Crystals of two elements: calculated Debye temperature, Young's modulus, Poisson's ratio and mean nearest-neighbour distance

Calculations with SevenNet-0+D3(BJ) in SevenNet have given us the Debye temperature, Young's modulus, Poisson's ratio and mean nearest-neighbour distance of 6 crystals of two elements, which are set out in the table below.

```
crystal    structure  elastic Debye temperature (K)  Young's modulus (GPa)  Poisson's ratio  mean nearest-neighbour distance (Å)
CdTe        wurtzite                          123.8                     23           0.4034                               2.8264
HgSe     zinc blende                          107.9                     22           0.4245                               2.6786
Sn3N4         P6_3/m                          288.5                     77           0.3828                               2.0452
KCl        rock salt                          253.3                     29           0.2697                               3.1340
ZnO         wurtzite                          375.8                    101           0.3794                               1.9892
KBr        rock salt                          187.9                     24           0.2458                               3.2755
```

In this table the order by Young's modulus and the order by Debye temperature agree completely. Of all the entries, ZnO shows the highest Debye temperature, namely 375.8 K, and HgSe the lowest, namely 107.9 K.